Films with (110) faces: density of states near the Fermi level and work function

The table lists the density of states near the Fermi level and work function of 7 films with (110) faces, calculated with PBEsol in Quantum ESPRESSO. Structural relaxation preceded the calculations and was done with PBE.

```
crystal           crystal structure                     film  DOS within 0.2 eV of the Fermi level (states/eV per atom)  work function (eV)
NaBi(110)                    P4/mmm                    4.9 Å                                                      0.339               3.016
MoAsP(110)                   Cmc2_1                   12.4 Å                                                      0.513               5.000
Pt2W5Si5Ge3(110)                  –  12 Å, Pt at the surface                                                      0.539               5.074
In(110)                         bcc                   16.2 Å                                                      0.556               3.975
V2CN(110)                    P4/mmm                    8.3 Å                                                      0.804               4.106
Ni4Mo(110)                     I4/m                   12.2 Å                                                      1.174               4.636
V(110)                          bcc                    6.4 Å                                                      1.690               4.906
```

Sorted by density of states near the Fermi level, the crystals show no systematic order in work function. The work function is largest for Pt2W5Si5Ge3(110) (5.074 eV) and smallest for NaBi(110) (3.016 eV).